**Results for crystals that contain calcium, band gap, refractive index and birefringence**

This table covers 6 crystals that contain calcium. For each, the band gap, refractive index and birefringence were computed with LDA. Quantum ESPRESSO was used. Relaxation of the structures was done beforehand, with PBEsol.

<table>
<tr><th>crystal</th><th>structure</th><th>band gap (eV)</th><th>long-wavelength refractive index</th><th>birefringence, extraordinary less ordinary index</th></tr>
<tr><td>CaBe2N2</td><td>P-3m1</td><td>1.83</td><td>2.391</td><td>0.15</td></tr>
<tr><td>Ca3SeS2</td><td>P-6m2</td><td>1.69</td><td>2.352</td><td>0.07</td></tr>
<tr><td>CaO2</td><td>I4/mmm</td><td>2.84</td><td>1.874</td><td>0.05</td></tr>
<tr><td>CaS</td><td>rock salt</td><td>2.08</td><td>2.298</td><td>0.00</td></tr>
<tr><td>Ca3AsCl3</td><td>Pm-3m</td><td>1.56</td><td>2.199</td><td>0.00</td></tr>
<tr><td>CaClF</td><td>P4/nmm</td><td>5.37</td><td>1.783</td><td>-0.03</td></tr>
</table>

Of all entries, the birefringence of CaBe2N2 is highest (0.15). That of CaClF is lowest (-0.03). Crystals with a higher birefringence mostly have a higher refractive index as well. This is a tendency, not a strict rule. One exception is CaO2 compared with CaS: CaO2 has the higher birefringence of the two (0.05 against 0.00), yet its refractive index is lower (1.874 against 2.298).